Distance to the site's neighbours and change in volume per atom of point defects in crystals that contain tellurium

Below are the distance to the site's neighbours and change in volume per atom of 6 point defects in crystals that contain tellurium. The values come from PBE+D3(BJ) calculations done in VASP 6.6.1, not from measurement.

```json
[
  {"crystal": "Sb4Te5Se", "crystal structure": "Pm", "defect": "10% P", "mean distance to neighbours (Å)": 2.94, "change in volume (%)": -3.872},
  {"crystal": "Sc2TeSe2", "crystal structure": "R3m", "defect": "12.5% P, −1% biaxial strain in the (0001) plane", "mean distance to neighbours (Å)": 2.49, "change in volume (%)": -0.837},
  {"crystal": "HfTeSe", "crystal structure": "P3m1", "defect": "8.33% Bi", "mean distance to neighbours (Å)": 3.05, "change in volume (%)": -0.430},
  {"crystal": "WMoTe2S2", "crystal structure": "Pm", "defect": "25% As", "mean distance to neighbours (Å)": 2.68, "change in volume (%)": -0.268},
  {"crystal": "YBiTe3", "crystal structure": "R3m", "defect": "4.76% I, +0.8% biaxial strain in the (0001) plane", "mean distance to neighbours (Å)": 3.37, "change in volume (%)": 0.066},
  {"crystal": "TiMo3Te8", "crystal structure": "Pm", "defect": "6.25% Bi", "mean distance to neighbours (Å)": 2.89, "change in volume (%)": 0.317}
]
```

TiMo3Te8 with 6.25% Bi has the largest change in volume per atom in the table, 0.317 %, and Sb4Te5Se with 10% P the smallest, −3.872 %. In this table, the change in volume per atom and the distance to the site's neighbours show no clear relation. Averaged over the 3 crystals that contain selenium, the change in volume per atom is −1.713 %. For the rest it is 0.038 %.